Calculated degree of spin polarisation near the Fermi level and net spin moment per atom for crystals that contain sulfur

In this example, GPAW and PBEsol were used to calculate the degree of spin polarisation near the Fermi level and net spin moment per atom for 15 crystals that contain sulfur, and the results are collected in the table below. The mean atomic mass in the table is not a calculated result. It follows directly from the chemical formula.

<table>
<tr><th>crystal</th><th>structure</th><th>degree of spin polarisation (%)</th><th>mean atomic mass (u)</th><th>net moment per atom (μB)</th></tr>
<tr><td>Y2Ti2S3O3</td><td>P-4m2</td><td>9.7</td><td>41.77</td><td>0.08</td></tr>
<tr><td>La2TiVS6</td><td>Fm-3m</td><td>22.4</td><td>56.90</td><td>0.14</td></tr>
<tr><td>TiMoS4</td><td>P-4m2</td><td>37.6</td><td>45.34</td><td>0.30</td></tr>
<tr><td>Sr2CdMoS6</td><td>I4/m</td><td>42.3</td><td>57.60</td><td>0.06</td></tr>
<tr><td>CoCu2GeS4</td><td>I-42m</td><td>48.1</td><td>48.36</td><td>0.34</td></tr>
<tr><td>ZrHfVS6</td><td>P3m1</td><td>49.2</td><td>57.00</td><td>0.18</td></tr>
<tr><td>FeCu2SnS4</td><td>I-42m</td><td>51.1</td><td>53.74</td><td>0.47</td></tr>
<tr><td>FeBiS3</td><td>R3m</td><td>54.9</td><td>72.20</td><td>0.54</td></tr>
<tr><td>FeCoS2</td><td>R-3m</td><td>58.8</td><td>44.72</td><td>0.79</td></tr>
<tr><td>MnCrTeS</td><td>P3m1</td><td>59.5</td><td>66.65</td><td>0.23</td></tr>
<tr><td>Ga2NiSe2S2</td><td>C2</td><td>60.0</td><td>60.03</td><td>0.27</td></tr>
<tr><td>HfVS4</td><td>R-3m</td><td>65.6</td><td>59.61</td><td>0.29</td></tr>
<tr><td>CeBiS2O</td><td>P4/nmm</td><td>85.1</td><td>85.84</td><td>0.14</td></tr>
<tr><td>Y2Cr2S3O3</td><td>P-4m2</td><td>92.2</td><td>42.60</td><td>0.59</td></tr>
<tr><td>Na5NiSN2</td><td>P4/mmm</td><td>98.9</td><td>25.97</td><td>0.11</td></tr>
</table>

A first guess might be that degree of spin polarisation near the Fermi level and net spin moment per atom go together, but in this table they show no clear relation. Even with almost the same degree of spin polarisation near the Fermi level, 58.8 % for FeCoS2 and 59.5 % for MnCrTeS, these two crystals differ clearly in net spin moment per atom, at 0.79 μB and 0.23 μB. On average, the net spin moment per atom is 0.60 μB for the 3 crystals that contain iron and 0.23 μB for the remaining ones.